The formation energy and net spin moment per atom in the following table were computed in Quantum ESPRESSO with PBEsol, for 8 crystals of space group P2/m that contain oxygen. Unlike the other columns, the mean atomic mass was not calculated but taken from the formula.

```
crystal     mean atomic mass (u)  formation energy (eV/atom)  net moment per atom (μB)
Na3Cr3GeO8                  28.4                       -1.94                      0.20
TiNbV2O8                    30.9                       -2.67                      0.24
NbV3O8                      31.1                       -2.52                      0.33
V3MoO8                      31.4                       -2.34                      0.33
V3WO8                       38.7                       -2.37                      0.35
SrFeCuO3                    42.5                       -1.59                      0.50
HfTiMo2O8                   45.5                       -2.55                      0.33
MnNiPd2O4                   48.8                       -0.98                      0.54
```

There is a general tendency for the net spin moment per atom and the mean atomic mass to rise together, though not in every case. This does not hold for V3WO8 and HfTiMo2O8. Although V3WO8 has a larger net spin moment per atom, 0.35 μB against 0.33 μB, its mean atomic mass of 38.7 u is lower than the 45.5 u of HfTiMo2O8. MnNiPd2O4 has the largest net spin moment per atom in the table, 0.54 μB, and Na3Cr3GeO8 the smallest, 0.20 μB.